The surface energy, ionisation energy, electron affinity and minimum direct gap of films that contain tellurium

For 12 films that contain tellurium, the surface energy, ionisation energy, electron affinity and minimum direct gap come from calculations with PBEsol in VASP. The table collects them.

```
crystal           crystal structure    film  surface energy (J/m²)  ionisation energy (eV)  electron affinity (eV)  minimum direct gap (eV)
ZnCd2Te2S(11-20)               P3m1   6.5 Å                    0.3                   5.397                   3.813                      1.6
GaAgTeSe(010)                    Cc  12.9 Å                    0.3                   5.329                   4.244                      1.1
ZnTe(110)               zinc blende   6.4 Å                    0.4                   5.207                   3.778                      1.8
YInTeSe(11-20)                  R3m   4.2 Å                    0.4                   5.013                   3.362                      1.7
InCuTe2(110)                  I-42d   8.7 Å                    0.4                   4.725                   3.940                      0.8
GeSnTeS(11-20)                  R3m   8.3 Å                    0.3                   4.702                   4.048                      0.8
Ge2Sb2Te5(110)                  P-1  10.1 Å                    0.2                   4.697                   4.455                      0.3
SrTe(110)                 rock salt   4.7 Å                    0.5                   4.638                   2.334                      2.3
Bi2Sb2Te5Se(010)                 Cm   6.4 Å                    0.4                   4.611                   4.430                      0.2
Sb2Te2Se(010)                  C2/m   6.3 Å                    0.4                   4.586                   4.323                      0.3
Sr5TeSe4(100)                  I4/m   9.9 Å                    0.5                   4.413                   2.444                      2.2
Y2TeO2(100)                  I4/mmm   7.8 Å                    1.2                   2.928                   2.044                      0.9
```

Crystals with a larger minimum direct gap mostly have a smaller electron affinity. Compare ZnTe(110) with Y2TeO2(100). The minimum direct gap is 1.8 eV for ZnTe(110) and 0.9 eV for Y2TeO2(100). The electron affinity is 3.778 eV for ZnTe(110) and 2.044 eV for Y2TeO2(100), so it is larger for the crystal with the larger minimum direct gap.